Here we give the elastic constant C33 and maximum zone-centre phonon frequency without LO shift of 16 crystals of space group P-4m2. The values come from LDA calculations in SIESTA.

```
crystal,C33 (GPa),"max. phonon at Γ, no LO shift (cm⁻¹)"
Pd2NCl,282,741.4
In2AsP,91,306.6
LiIn3P2Te2,57,378.0
LiAgPbN2,124,467.9
LiAgSnN2,139,576.6
FeCoTe2,66,309.4
Ni2NCl,316,775.8
GaBP2,236,691.0
LiAgGeN2,173,713.4
YGaN2,178,613.8
CdCoO2,118,501.0
Ge3Pb,83,248.3
Na2MgZnAs2,79,322.5
Ge3C,188,563.9
GaInP2,117,346.7
Ga2SbAs,96,244.3
```

In most cases, a crystal with a higher maximum zone-centre phonon frequency without LO shift also has a higher elastic constant C33. This is a tendency, not a law. Compare LiIn3P2Te2 and Ga2SbAs: maximum zone-centre phonon frequency without LO shift 378.0 cm⁻¹ and 244.3 cm⁻¹, elastic constant C33 57 GPa and 96 GPa. Here the crystal with the higher maximum zone-centre phonon frequency without LO shift has the lower elastic constant C33, against the trend.